Calculations with r2SCAN+D3(BJ), run in the unnamed plane-wave code, provide the formation energy and mean nearest-neighbour distance of the 8 crystals that contain lithium listed below. The column for mean atomic mass follows from the formula of each crystal and does not depend on the calculations.

```
crystal               mean atomic mass (u)  formation energy (eV/atom)  mean nearest-neighbour distance (Å)
LiInAuSn (F-43m)                       109                      −0.201                               2.9602
LiAsBr4 (C2/m)                          67                      −1.051                               2.6543
Li3AlGa2Se3S3 (Cm)                      43                      −1.108                               2.5103
LiCuS (half-Heusler)                    34                      −0.899                               2.3729
Li2SnF6 (P-31m)                         27                      −3.020                               1.9804
Na2Li2Ta3NbO12 (R3)                     44                      −2.887                               1.9685
LiNbO3 (R-3c)                           30                      −2.787                               1.9530
LiH3CO3 (Pna2_1)                         9                      −1.309                               1.1969
```

The extremes of the formation energy in this set are LiInAuSn, at −0.201 eV/atom, and Li2SnF6, at −3.020 eV/atom, the former being the highest and the latter the lowest. A higher formation energy is usually accompanied by a larger mean nearest-neighbour distance in this table. An exception is LiH3CO3 compared with Li2SnF6. Its formation energy is higher: −1.309 eV/atom versus −3.020 eV/atom. Its mean nearest-neighbour distance is smaller: 1.1969 Å versus 1.9804 Å. Averaged over the 3 crystals that contain oxygen, the formation energy is −2.328 eV/atom. For the remaining crystals the average is −1.256 eV/atom.